This entry records the ionisation energy, electron affinity and minimum direct gap of 8 films that contain nitrogen. The values came from optB88-vdW calculations run in SIESTA 5.4.2. Structures used here came from an earlier relaxation with PBE.

| crystal | crystal structure | film | ionisation energy (eV) | electron affinity (eV) | minimum direct gap (eV) |
|---|---|---|---|---|---|
| InN(10-10) | wurtzite | 12.4 Å | 5.3 | 4.99 | 0.29 |
| ScN(001) | rock salt | 4.5 Å | 3.3 | 2.78 | 0.55 |
| Sc3InN4(010) | C2/m | 6.5 Å | 4.2 | 3.20 | 0.99 |
| MgHfN2(110) | I-42d | 3.4 Å | 3.9 | 2.48 | 1.39 |
| ZnSiN2(11-20) | R3m | 6.1 Å | 5.8 | 4.36 | 1.54 |
| GaN(10-10) | wurtzite | 8.4 Å | 5.8 | 4.33 | 1.58 |
| MgSiN2(010) | Pna2_1 | 6.5 Å | 5.5 | 2.79 | 3.05 |
| Si2CN4(100) | Aea2 | 11.1 Å | 6.7 | 3.05 | 3.72 |

The minimum direct gap was largest for Si2CN4(100) (3.72 eV) and smallest for InN(10-10) (0.29 eV). The table showed a tendency for the ionisation energy to be higher in crystals whose minimum direct gap was larger. MgHfN2(110) and InN(10-10) were one exception. Although MgHfN2(110) had the larger minimum direct gap (1.39 eV, against 0.29 eV for InN(10-10)), its ionisation energy of 3.9 eV was lower than the 5.3 eV of InN(10-10). The mean minimum direct gap was 2.77 eV among the 3 crystals that contain silicon and 0.96 eV among the rest.